### Data on crystals that contain sulfur: maximum zone-centre phonon frequency without LO shift, formation energy and minimum optical phonon frequency

Each of the 8 crystals that contain sulfur below appears with its maximum zone-centre phonon frequency without LO shift, formation energy and minimum optical phonon frequency, computed with PBE+D3(BJ) in the unnamed plane-wave code.

| crystal | structure | max. phonon at Γ, no LO shift (cm⁻¹) | formation energy (eV/atom) | min. optical phonon at Γ (cm⁻¹) |
|---|---|---|---|---|
| W2Se3S | P-6m2 | 412.51 | −0.6531 | 18.1 |
| W2Mo2Se5S3 | P3m1 | 435.53 | −0.7527 | 19.3 |
| GaInSeS | P-6m2 | 315.94 | −0.5525 | 19.7 |
| NbMoS4 | P-6m2 | 444.67 | −1.0795 | 29.9 |
| CrMoS4 | P-6m2 | 499.58 | −0.9055 | 37.9 |
| ScInSiS | P3m1 | 321.59 | −0.6264 | 80.9 |
| W4SeS7 | R3m | 426.66 | −0.9097 | 126.0 |
| WTeS | R3m | 392.63 | −0.4671 | 152.9 |

In general, a higher formation energy goes with a lower maximum zone-centre phonon frequency without LO shift in this table, though not in every case. This does not hold for W2Mo2Se5S3 and W4SeS7. The formation energy of W2Mo2Se5S3 is higher (−0.7527 eV/atom against −0.9097 eV/atom), while its maximum zone-centre phonon frequency without LO shift is higher (435.53 cm⁻¹ against 426.66 cm⁻¹). A mean formation energy of −0.9126 eV/atom holds for the 3 crystals that contain molybdenum, against −0.6418 eV/atom for all others. For formation energy, the extremes are WTeS with −0.4671 eV/atom and NbMoS4 with −1.0795 eV/atom.